Band gaps across crystals that contain gallium

Calculations with WC in GPAW supplied the band gaps shown for the 7 crystals that contain gallium in this table. All structures were first relaxed with PBEsol, and the properties were then calculated on those geometries. No calculation lies behind the mean atomic mass, which is determined by the composition given in the formula.

| crystal | structure | band gap (eV) | mean atomic mass (u) |
|---|---|---|---|
| Ga2Tl2Te3Se | Cmcm | 0.26 | 126.2 |
| Al2GaIn3N6 | Cm | 0.73 | 46.0 |
| GaIn3AsN3 | P3m1 | 0.00 | 66.4 |
| GaB3SbP3 | R3m | 0.00 | 39.6 |
| Al2GaAsN4 | Pm | 0.15 | 31.8 |
| Ga2Ag2SeS3 | P1 | 0.00 | 66.3 |
| AlGa5As6 | P3m1 | 0.54 | 68.8 |

Within this table there is no discernible connection between the mean atomic mass and the band gap. Separating out the 3 crystals that contain aluminium gives a mean band gap of 0.47 eV for that group and 0.07 eV for the remainder. Not all of the crystals listed here are necessarily accessible in practice, since calculations of this kind do not settle that question, and some exist only on paper.